The values in this table are calculated density, mean nearest-neighbour distance and formation energy for 14 crystals that contain nitrogen, obtained with MACE-MPA-0 as implemented in MACE. The column of mean atomic mass is derived from the formula alone and involves no calculation.

| crystal | structure | density (g/cm³) | mean nearest-neighbour distance (Å) | mean atomic mass (u) | formation energy (eV/atom) |
|---|---|---|---|---|---|
| AlGa2InAs2N2 | Pc | 5.376 | 2.1109 | 57.39 | -0.304 |
| SiGePbN4 | Pm | 6.226 | 1.8380 | 51.99 | -0.001 |
| TiNbN2 | Fd-3m | 6.877 | 2.1435 | 42.20 | -1.382 |
| Sc4AlIn2N7 | Imm2 | 5.516 | 2.2004 | 38.18 | -1.154 |
| WMoN | R3m | 13.641 | 2.1606 | 97.93 | -0.153 |
| Co2BrN | P3m1 | 6.452 | 1.9499 | 52.94 | 0.100 |
| CrRuWN3 | P3m1 | 10.703 | 2.0554 | 63.15 | -0.079 |
| B3P2N | Imm2 | 2.976 | 1.7509 | 18.06 | -0.329 |
| ZrIn2N3 | Immm | 7.595 | 2.3226 | 60.48 | -0.284 |
| Cr4CN3 | Pmmm | 6.521 | 1.9997 | 32.75 | -0.315 |
| BN | NiAs type | 3.836 | 1.7520 | 12.41 | 0.362 |
| GaAlN2 | I4_1/amd | 5.718 | 2.0462 | 31.18 | -0.621 |
| ZrTi2N3 | C2/m | 5.990 | 2.1083 | 38.16 | -1.712 |
| Al2Ga2PN3 | Cm | 4.107 | 1.9887 | 33.30 | -0.640 |

Of all entries, WMoN has the highest density (13.641 g/cm³) and B3P2N the lowest (2.976 g/cm³). Crystals with a higher density mostly have a higher mean atomic mass as well. Cr4CN3 and AlGa2InAs2N2 go against this tendency. The density of Cr4CN3 is higher (6.521 g/cm³ against 5.376 g/cm³), yet its mean atomic mass is lower: 32.75 u against 57.39 u. The lower density of AlGa2InAs2N2 compared with Cr4CN3 comes from the room its atoms take up. Its volume per atom is 17.725 Å³ against 8.340 Å³, which more than offsets the heavier atoms of AlGa2InAs2N2, since density is mass over volume per atom.